These are calculated values, not measured ones: volume per atom and band gap for 9 crystals of space group P4_2/nmc, computed with PBE using the unnamed plane-wave code. The calculations do not produce the mean atomic mass. It is taken from the formula.

<table>
<tr><th>crystal</th><th>volume per atom (Å³)</th><th>mean atomic mass (u)</th><th>band gap (eV)</th></tr>
<tr><td>HfO2</td><td>11.399</td><td>70</td><td>4.67</td></tr>
<tr><td>ZrO2</td><td>11.545</td><td>41</td><td>4.03</td></tr>
<tr><td>TiO2</td><td>10.223</td><td>27</td><td>2.57</td></tr>
<tr><td>SnO2</td><td>11.902</td><td>50</td><td>0.79</td></tr>
<tr><td>HfS2</td><td>20.581</td><td>81</td><td>0.69</td></tr>
<tr><td>Zn3P2</td><td>18.849</td><td>52</td><td>0.32</td></tr>
<tr><td>HfSe2</td><td>23.988</td><td>112</td><td>0.15</td></tr>
<tr><td>Zn3Sb2</td><td>25.707</td><td>88</td><td>0.00</td></tr>
<tr><td>Zn3As2</td><td>21.145</td><td>69</td><td>0.00</td></tr>
</table>

There is a tendency for the band gap to be smaller where the volume per atom is larger. HfO2 has a larger volume per atom than TiO2 (11.399 Å³ vs. 10.223 Å³), yet the band gap of HfO2 is larger: 4.67 eV vs. 2.57 eV. For the 4 crystals that contain oxygen, the mean band gap comes to 3.02 eV, compared with 0.23 eV for all other entries. The band gap falls steadily down the group in HfO2 4.67 eV, HfS2 0.69 eV, HfSe2 0.15 eV.